Calculated densities of states near the Fermi level of crystals that contain gallium

We report here the densities of states near the Fermi level of 12 crystals that contain gallium, as calculated at the HSE06 level in the unnamed code. All calculations were carried out on structures relaxed beforehand with r2SCAN. It should be borne in mind that the mean atomic mass is determined by the formula and not by the calculations.

| crystal | structure | mean atomic mass (u) | DOS within 0.2 eV of the Fermi level (states/eV per atom) |
|---|---|---|---|
| AlGaRu2 | P4/mmm | 75 | 0.68 |
| Sc2ZnGa | P4/mmm | 56 | 0.45 |
| BaZn3Ga | I4mm | 81 | 0.45 |
| V3Ga2WC2 | P3m1 | 63 | 0.40 |
| Ga4CuIr | I422 | 89 | 0.38 |
| SrZn3Ga | I4mm | 71 | 0.37 |
| BaGa3Cu | I4mm | 82 | 0.35 |
| CaZn3Ga | I4mm | 61 | 0.32 |
| MgGa3Ni4 | R-3m | 59 | 0.28 |
| Al4GaCo5 | P4/mmm | 47 | 0.23 |
| Ga2SbAsN2 | P3m1 | 61 | 0.12 |
| GaInSbAs | P3m1 | 95 | 0.05 |

The data show no consistent trend linking the density of states near the Fermi level to the mean atomic mass. AlGaRu2 shows the highest density of states near the Fermi level (0.68 states/eV per atom) and GaInSbAs the lowest (0.05 states/eV per atom). The density of states near the Fermi level grows with each step down the group in the series CaZn3Ga 0.32 states/eV per atom, SrZn3Ga 0.37 states/eV per atom, BaZn3Ga 0.45 states/eV per atom, in which all other elements are kept the same.